**Computed density, volume per atom and formation energy for a set of crystals of space group P3m1**

For 11 crystals of space group P3m1 we collect here the density, volume per atom and formation energy, obtained from calculations with SevenNet-l3i5 in SevenNet 0.13.0.

\begin{tabular}{lrrr}
\hline
crystal & density (g/cm³) & volume per atom (Å³) & formation energy (eV/atom) \\
\hline
MgHgO2 & 6.985 & 15.27 & -1.33 \\
MgCd3Sn2O6 & 5.611 & 17.14 & -1.20 \\
HfV2CN2 & 8.995 & 9.86 & -1.04 \\
Ta2VWP4 & 9.896 & 15.11 & -0.82 \\
MgZn2HgS4 & 4.449 & 22.58 & -0.77 \\
Ta2CrWP4 & 10.054 & 14.90 & -0.71 \\
MgZn2Te3 & 4.765 & 31.24 & -0.61 \\
VW3CN3 & 13.477 & 10.11 & -0.32 \\
Ni2RuMo3Si3 & 7.267 & 14.99 & -0.14 \\
CuSbTeSe & 6.004 & 27.09 & -0.08 \\
SiGe3Sn4 & 5.198 & 28.78 & 0.05 \\
\hline
\end{tabular}

The volume per atom spans a range from 9.86 Å³ for HfV2CN2 to 31.24 Å³ for MgZn2Te3. The density and the volume per atom broadly run against each other: where the density is higher, the volume per atom is usually smaller. The tendency breaks down for Ta2CrWP4 and HfV2CN2: Ta2CrWP4 has the higher density of the two (10.054 g/cm³ against 8.995 g/cm³), yet its volume per atom (14.90 Å³) is larger than that of HfV2CN2 (9.86 Å³). Density is the mean atomic mass divided by the volume per atom. For Ta2CrWP4 the larger volume is outweighed by the heavier atoms, with a mean mass of 90.2 u compared with 53.4 u for HfV2CN2, and so Ta2CrWP4 is denser. If we separate out the 3 crystals that contain vanadium, their mean volume per atom comes to 11.69 Å³, while the rest average 21.50 Å³.